# Aluminium-doped crystals: distance to the site's neighbours and maximum gap near the Fermi level

The table below has 8 aluminium-doped crystals in it. The columns are distance to the site's neighbours and maximum gap near the Fermi level. None of it is measured. It all comes from PBEsol runs in Quantum ESPRESSO.

| crystal | crystal structure | defect | mean distance to neighbours (Å) | max. gap near the Fermi level (eV) |
|---|---|---|---|---|
| SiGeO4 | I4_1md | Al-doped, cell of 36 atoms | 1.8764 | 3.300 |
| CsCdF3 | cubic perovskite | Al-doped, cell of 35 atoms | 1.8528 | 3.154 |
| GeO2 | Pbcn | Al-doped, cell of 24 atoms | 1.9014 | 2.193 |
| Sc2InN3 | Immm | Al-doped, cell of 30 atoms | 2.1527 | 1.211 |
| Ga2InN3 | P6_3mc | Al-doped, cell of 36 atoms | 1.9329 | 0.648 |
| Sc3InN4 | C2/m | Al-doped, cell of 32 atoms | 2.1547 | 0.559 |
| Zn2HgTe2Se | I-4m2 | Al-doped, cell of 30 atoms | 2.6429 | 0.323 |
| ZnCdAsI | R3m | Al-doped, cell of 28 atoms | 2.3788 | 0.250 |

For the maximum gap near the Fermi level, the two ends are Al-doped SiGeO4 at 3.300 eV and Al-doped ZnCdAsI at 0.250 eV. Put the distance to the site's neighbours next to the maximum gap near the Fermi level. Mostly, when one goes up, the other goes down. Here's an exception. The distance to the site's neighbours of Al-doped SiGeO4, 1.8764 Å, is larger than the 1.8528 Å of Al-doped CsCdF3. Even so, the maximum gap near the Fermi level of Al-doped SiGeO4 is larger: 3.300 eV, where Al-doped CsCdF3 has 3.154 eV. Compare Al-doped GeO2 and Al-doped Ga2InN3. The distance to the site's neighbours is almost the same, 1.9014 Å and 1.9329 Å. The maximum gap near the Fermi level isn't: 2.193 eV against 0.648 eV.